Using Quantum ESPRESSO with LDA, we computed the lattice parameters a of 7 crystals of space group P-3m1 that contain germanium. The results are listed in the table. The mean atomic mass in the table was not a result of the calculations but followed directly from the formula of each crystal.

```
crystal   mean atomic mass (u)  a (Å)
GeSn                      95.7   4.24
Pt2Ge3                   121.6   4.07
AlCo2Ge2                  58.0   3.98
SiGe3                     61.5   3.91
SiGe                      50.4   3.87
Ge3SeS2                   60.2   3.80
Ge3C                      57.5   3.70
```

GeSn came out with the largest lattice parameter a, 4.24 Å, and Ge3C with the smallest lattice parameter a, 3.70 Å. Crystals with a larger lattice parameter a tended to have a higher mean atomic mass as well. GeSn and Pt2Ge3 went against this. With 4.24 Å, GeSn had a larger lattice parameter a than Pt2Ge3, which had 4.07 Å. Even so, the mean atomic mass of GeSn, 95.7 u, was lower than that of Pt2Ge3, 121.6 u.